Calculated maximum atomic spin moment and volume per atom for crystals that contain sodium

The maximum atomic spin moment and volume per atom shown for the following 8 crystals that contain sodium were obtained by calculation, with PBE+U as the method and VASP as the code.

| crystal | structure | max. spin moment of an atom (μB) | volume per atom (Å³) |
|---|---|---|---|
| K2NaNi2O4 | C2/c | 1.73 | 17.1 |
| Na11Li3Mn2O9 | P3 | 4.53 | 13.9 |
| NaCrAs2O7 | P2_1 | 2.93 | 13.6 |
| NaCoBiO4 | P4_322 | 2.69 | 13.5 |
| Na2VOF5 | P3_1 | 0.00 | 13.4 |
| NaMnZn2F7 | Imma | 4.70 | 12.7 |
| Na2MgVF8 | I-4 | 1.00 | 12.6 |
| NaFePtO3 | Fddd | 4.22 | 11.8 |

Knowing the volume per atom of a crystal here says little about its maximum atomic spin moment. Compare NaMnZn2F7 (volume per atom 12.7 Å³, maximum atomic spin moment 4.70 μB) with Na2MgVF8 (volume per atom 12.6 Å³, maximum atomic spin moment 1.00 μB): the first property is nearly equal, the second is not. Among these crystals, K2NaNi2O4 has the largest volume per atom (17.1 Å³) and NaFePtO3 the smallest (11.8 Å³).